Crystals of three elements, calculated density and volume per atom

The following values of density and volume per atom were calculated for 14 crystals of three elements with MACE-MPA-0, using MACE.

| crystal | density (g/cm³) | volume per atom (Å³) |
|---|---|---|
| AlH3O3 (P2_12_12_1) | 2.665 | 6.94 |
| Al5InN6 (P3m1) | 4.037 | 11.44 |
| Si3Ge2Sn3 (R3m) | 4.622 | 26.30 |
| SrNb6O16 (Amm2) | 4.821 | 13.49 |
| Ga2SbP (Pm) | 4.857 | 24.98 |
| Al2BiSb (P-4m2) | 5.080 | 31.44 |
| WSeO6 (P4mm) | 5.080 | 14.66 |
| SiGePb (P3m1) | 6.091 | 27.98 |
| Fe4Si3C (R3) | 6.706 | 9.89 |
| BiAsO4 (Cmmm) | 7.250 | 13.28 |
| GdAlO3 (cubic perovskite) | 7.411 | 10.41 |
| MnAlNi6 (P4/mmm) | 7.932 | 11.36 |
| TiTa2C3 (Immm) | 11.381 | 10.84 |
| Cu2Ag3Au3 (P-4m2) | 13.008 | 16.62 |

The highest density in the table belongs to Cu2Ag3Au3, at 13.008 g/cm³. The lowest density belongs to AlH3O3, at 2.665 g/cm³. Sorting by the volume per atom does not bring the density into any recognizable order. Density is the ratio of mean atomic mass to volume per atom. If these are given in u and Å³, the factor 1.6605 converts the ratio to g/cm³.